**Crystals of the Cu3Au type: calculated Fermi velocity and density of states near the Fermi level**

This entry collects Fermi velocity and density of states near the Fermi level for 10 crystals of the Cu3Au type. The values come from WC calculations carried out in Elk 10.4.9. Before these calculations, the structures had been relaxed using PBE. The mean atomic mass given for each crystal follows from its formula alone.

| crystal | mean Fermi velocity (×10⁵ m/s) | mean atomic mass (u) | DOS within 0.2 eV of the Fermi level (states/eV per atom) |
|---|---|---|---|
| HfAg3 | 3.39 | 125.53 | 1.2 |
| HfIr3 | 4.85 | 188.79 | 0.7 |
| TaIr3 | 6.00 | 189.40 | 0.4 |
| Cu3Ge | 9.53 | 65.82 | 0.3 |
| NbIr3 | 5.92 | 167.39 | 0.4 |
| Pd3Pt | 2.67 | 128.59 | 2.0 |
| MnPd3 | 3.35 | 93.55 | 1.0 |
| FePd3 | 3.00 | 93.78 | 0.9 |
| Rh3Ge | 2.37 | 95.34 | 1.3 |
| HfRh3 | 4.14 | 121.81 | 0.9 |

The density of states near the Fermi level and the Fermi velocity tend to move in opposite directions across the table. The tendency does not hold for HfAg3 and FePd3. Although HfAg3 has a higher Fermi velocity (3.39 ×10⁵ m/s, against 3.00 ×10⁵ m/s for FePd3), its density of states near the Fermi level of 1.2 states/eV per atom is higher than the 0.9 states/eV per atom of FePd3. The Fermi velocity is highest for Cu3Ge, at 9.53 ×10⁵ m/s, and lowest for Rh3Ge, at 2.37 ×10⁵ m/s. Among the 3 crystals that contain palladium, the Fermi velocity averages 3.01 ×10⁵ m/s. Among the remaining crystals it averages 5.17 ×10⁵ m/s.